The table below lists the density, formation energy and mean nearest-neighbour distance of 12 crystals of three elements, calculated with PET-MAD-S 1.6 in UPET 0.3.1. The column for mean atomic mass came from the formula alone, not from the calculations.

```
crystal	density (g/cm³)	formation energy (eV/atom)	mean nearest-neighbour distance (Å)	mean atomic mass (u)
Ca3CdF8 (Cmmm)	3.981	-3.83	2.3445	32
Cd4Te3S (P-4m2)	5.517	-0.62	2.7414	108
Ti2NbN3 (Immm)	6.431	-1.72	2.1145	38
KBH4 (F-43m)	1.243	-0.42	1.4812	9
Sc3BN4 (Pm)	3.386	-1.50	1.8186	25
Nb5C2N3 (R-3m)	7.886	-0.99	2.2054	53
ZrRuB (P-62m)	8.449	-0.77	2.4232	68
GeSnPb2 (Pmm2)	7.154	0.17	2.7816	151
YAgPb (P-62m)	9.094	-0.52	2.9905	135
Cs2PtC2 (P-3m1)	5.559	-0.20	2.2265	97
BaSiF6 (R-3m)	4.431	-3.86	1.8346	35
NbPtSi2 (Pmmm)	9.843	-0.51	2.6724	86
```

As a tendency, a larger mean nearest-neighbour distance went with a higher mean atomic mass in this table. The trend did not hold for Ca3CdF8 and Ti2NbN3: Ca3CdF8 had the larger mean nearest-neighbour distance (2.3445 Å, against 2.1145 Å for Ti2NbN3), but its mean atomic mass, 32 u, was lower than that of Ti2NbN3, 38 u. YAgPb came out with the largest mean nearest-neighbour distance, 2.9905 Å, while KBH4 had the smallest mean nearest-neighbour distance, 1.4812 Å.